## Calculated density and volume per atom for crystals of space group Fmm2

Here are 7 crystals of space group Fmm2 with their density and volume per atom. These values come from PET-OMAD-S calculations run in UPET.

```
crystal	density (g/cm³)	volume per atom (Å³)
Si3Ge2C3	4.2	13.16
NbWMo	12.8	16.11
Al2In2AsP3	4.0	23.38
Ga2Tl2Te3Se	7.3	28.56
Ba4Mg2In2Si3Ge	4.6	29.76
SiGe2Sn2Pb3	6.7	31.78
Cs2SnI3Br3	4.7	39.30
```

- In this set, NbWMo has the highest density, 12.8 g/cm³, and Al2In2AsP3 the lowest, 4.0 g/cm³.
- Sorting by density doesn't put the volume per atom values in any recognisable order for this table.
- It helps to keep one relation in mind: density equals mean atomic mass over volume per atom. In units of u and Å³, a factor of 1.6605 converts the result to g/cm³.